Crystals of space group Pmn2_1 that contain tellurium: formation energy and lattice parameter c

The table lists the formation energy and lattice parameter c of 7 crystals of space group Pmn2_1 that contain tellurium, calculated with PBE+D3(BJ) in the unnamed plane-wave code.

| crystal | formation energy (eV/atom) | c (Å) |
|---|---|---|
| Nb2TeS3 | −0.9910 | 12.767 |
| W2TeS3 | −0.7155 | 12.765 |
| WTe2 | −0.0816 | 13.602 |
| TaRhTe4 | −0.3981 | 12.838 |
| Mo2TeS3 | −0.8128 | 12.691 |
| WMoTe4 | −0.1629 | 13.409 |
| ZrWTe4 | −0.3557 | 13.165 |

WTe2 has the largest lattice parameter c, at 13.602 Å. Mo2TeS3 has the smallest, at 12.691 Å. The lattice parameter c and the formation energy tend to rise together: where the lattice parameter c is larger, the formation energy is usually higher. Compare Nb2TeS3 and W2TeS3: the lattice parameter c of Nb2TeS3 is larger (12.767 Å against 12.765 Å), while its formation energy of −0.9910 eV/atom is lower than the −0.7155 eV/atom of W2TeS3.